Results for crystals that contain cobalt: density and volume per atom

The table lists the density and volume per atom of 11 crystals that contain cobalt, calculated with PBE in VASP. The mean atomic mass column derives from the formula of each crystal, not from the calculations.

```
crystal	mean atomic mass (u)	density (g/cm³)	volume per atom (Å³)
Co2Mo (P6/mmm)	71.27	9.7	12.2
GaCo3Pb (Pm-3m)	90.74	7.1	21.3
Co4F (Pm-3m)	50.95	6.9	12.2
Co2F (antifluorite)	45.62	6.1	12.5
Al5Co2Ni3 (P4/mmm)	42.89	6.0	11.9
CoPdGe3 (P4/mmm)	76.65	6.0	21.3
SrCo2 (P6/mmm)	68.50	5.6	20.5
CoC3 (Cu3Au type)	23.74	5.2	7.5
Co2NiSi6 (P-3m1)	38.34	4.9	12.9
CoSi4 (P-43m)	34.25	3.6	15.8
CoH4 (P-1)	12.59	3.3	6.3
```

The table shows a tendency for the mean atomic mass to increase along with the density. The tendency does not hold between Co4F and CoPdGe3: the density is 6.9 g/cm³ for Co4F and 6.0 g/cm³ for CoPdGe3, but the mean atomic mass is 50.95 u for Co4F and 76.65 u for CoPdGe3, so Co4F has the lower mean atomic mass. Density equals the mean atomic mass over the volume per atom. For CoPdGe3 the volume per atom is 21.3 Å³, for Co4F it is 12.2 Å³, and this gap is large enough that CoPdGe3 ends up less dense despite its heavier atoms. A further exception is Co2F. Compared with SrCo2, it shows a higher density (6.1 g/cm³ versus 5.6 g/cm³) but a mean atomic mass that is lower (45.62 u versus 68.50 u). SrCo2 is less dense than Co2F even though its atoms are heavier on average. They occupy more space (20.5 Å³ per atom against 12.5 Å³), and that explains the result. The density ranges from 3.3 g/cm³ for CoH4 to 9.7 g/cm³ for Co2Mo.